Record of refractive index at 589 nm and lattice parameter c for crystals of space group I4/mmm that contain selenium

Calculated values of refractive index at 589 nm and lattice parameter c for 7 crystals of space group I4/mmm that contain selenium are given below. All runs used PBEsol in VASP.

| crystal | refractive index at 589 nm | c (Å) |
|---|---|---|
| MgSn2SeS2 | 4.77 | 17.06 |
| MgGe2SeS2 | 4.86 | 16.18 |
| Ge3Te2Se | 3.32 | 17.36 |
| Sn3Te2Se | 3.57 | 18.52 |
| Cd3Te2Se | 4.37 | 17.74 |
| Pb3Te2Se | 5.51 | 18.97 |
| MgPb2SeS2 | 4.78 | 17.24 |

No clear tendency linked the lattice parameter c to the refractive index at 589 nm among these crystals.